Minimum direct gap, electron affinity and ionisation energy of films that contain tellurium

For 8 films that contain tellurium, the minimum direct gap, electron affinity and ionisation energy were calculated with r2SCAN+rVV10 in VASP. The results are listed in the table below. The structures used here come from an earlier relaxation with r2SCAN.

| crystal | crystal structure | film | minimum direct gap (eV) | electron affinity (eV) | ionisation energy (eV) |
|---|---|---|---|---|---|
| PdTeSe(11-20) | P3m1 | 3.9 Å | 1.01 | 4.1 | 4.81 |
| PbTe(110) | rock salt | 11.4 Å | 0.71 | 4.2 | 4.72 |
| InTlTe2(101) | I4/mcm | 10.9 Å | 1.39 | 4.0 | 5.09 |
| Cd2TeSe(100) | Pmn2_1 | 8.9 Å | 1.77 | 4.0 | 5.78 |
| ZnHg2Te3(010) | Imm2 | 13.8 Å | 0.89 | 4.3 | 5.18 |
| MgTe(11-20) | wurtzite | 11.4 Å | 3.25 | 2.9 | 6.15 |
| CdTe(10-10) | wurtzite | 11.9 Å | 1.63 | 3.9 | 5.56 |
| Cd2HgTe2S(010) | Imm2 | 4.5 Å | 1.36 | 4.2 | 5.53 |

Crystals with a larger minimum direct gap tend to have a higher ionisation energy. PdTeSe(11-20) and ZnHg2Te3(010) run against this tendency. Although the minimum direct gap of PdTeSe(11-20) is larger, 1.01 eV as against 0.89 eV, its ionisation energy (4.81 eV) is lower than that of ZnHg2Te3(010) (5.18 eV).